The table below lists Fermi velocity and density of states near the Fermi level for 8 crystals that contain copper, calculated with r2SCAN in GPAW. The input structures are PBE-relaxed. Note on the mass column: it is determined by the formula and involves no calculation.

```
crystal  structure  mean Fermi velocity (×10⁵ m/s)  DOS within 0.2 eV of the Fermi level (states/eV per atom)  mean atomic mass (u)
AlCu       WC type                            8.55                                                       0.22                 45.26
CuPt          R-3m                            7.92                                                       0.40                129.31
Cu2Pt         Immm                            6.90                                                       0.38                107.39
CuScO2      P4/mmm                            5.12                                                       0.30                 35.12
CoCu      I4_1/amd                            3.63                                                       0.70                 61.24
CuPtAsI       P3m1                            3.60                                                       0.56                115.11
ZnCuS2       P-4m2                            3.29                                                       0.67                 48.26
Co2CuRu      P-6m2                            2.84                                                       0.92                 70.62
```

The Fermi velocity of AlCu is the highest in the set (8.55 ×10⁵ m/s), and that of Co2CuRu is the lowest (2.84 ×10⁵ m/s). Sorting by Fermi velocity roughly reverses the order by density of states near the Fermi level, with a higher Fermi velocity usually meaning a lower density of states near the Fermi level. CuPt goes against this: its Fermi velocity is higher than that of CuScO2 (7.92 ×10⁵ m/s against 5.12 ×10⁵ m/s), yet its density of states near the Fermi level is higher (0.40 states/eV per atom against 0.30 states/eV per atom).